# Table of maximum atomic spin moment and volume per atom for crystals of space group P-6m2 that contain iron

We calculated the maximum atomic spin moment and volume per atom of 13 crystals of space group P-6m2 that contain iron with PBEsol, using VASP 6.6.1, and collected the results in the table below.

```
crystal      max. spin moment of an atom (μB)  volume per atom (Å³)
GaIn2FeS6                                2.09                19.797
DyFePt4                                  4.57                17.211
DyFePd4                                  4.58                16.969
Fe2SbSe                                  1.23                15.503
Fe6Si2GeSn3                              1.41                15.013
Fe6PbBi                                  2.44                14.627
Fe6Si3GeSn2                              1.09                13.930
LaFeNi4                                  2.54                13.898
YFeNi3Cu                                 2.39                13.464
DyFeNi4                                  4.66                13.144
Mn3Cd2Fe3                                1.89                13.004
TaMnFe4                                  3.04                11.951
ScAlFe4N2                                0.69                10.982
```

Of all the crystals listed, GaIn2FeS6 has the largest volume per atom at 19.797 Å³, while ScAlFe4N2 has the smallest at 10.982 Å³. In this table there is no clear relation between the maximum atomic spin moment and the volume per atom. For DyFePd4 the maximum atomic spin moment is 4.58 μB and for DyFeNi4 it is 4.66 μB, which is nearly the same. The volumes per atom differ clearly, though, at 16.969 Å³ and 13.144 Å³.